Crystals that contain silicon: minimum direct gaps

In the table below, 8 crystals that contain silicon are listed together with their minimum direct gaps, which were calculated with LDA using VASP. The geometries were taken from an earlier relaxation with PBE. Unlike the other columns, the mean atomic mass was not calculated but derived from the formula.

```
crystal             minimum direct gap (eV)  mean atomic mass (u)
Si3Ge (P2/m)                           0.36                 39.22
Si3GeC2 (C222_1)                       0.29                 30.15
SiGeSn2O8 (Pm)                         1.14                 38.84
SiGe (zinc blende)                     1.16                 50.36
HfSi5N8 (Pm)                           2.86                 30.78
ZrHfSi2O8 (I-4m2)                      4.95                 37.82
SiGe (Pmna)                            0.50                 50.36
RuSi (P2_13)                           0.30                 64.58
```

No clear relation between the minimum direct gap and the mean atomic mass is seen in this table. The 5 crystals that contain germanium have a mean minimum direct gap of 0.69 eV, the others one of 2.70 eV.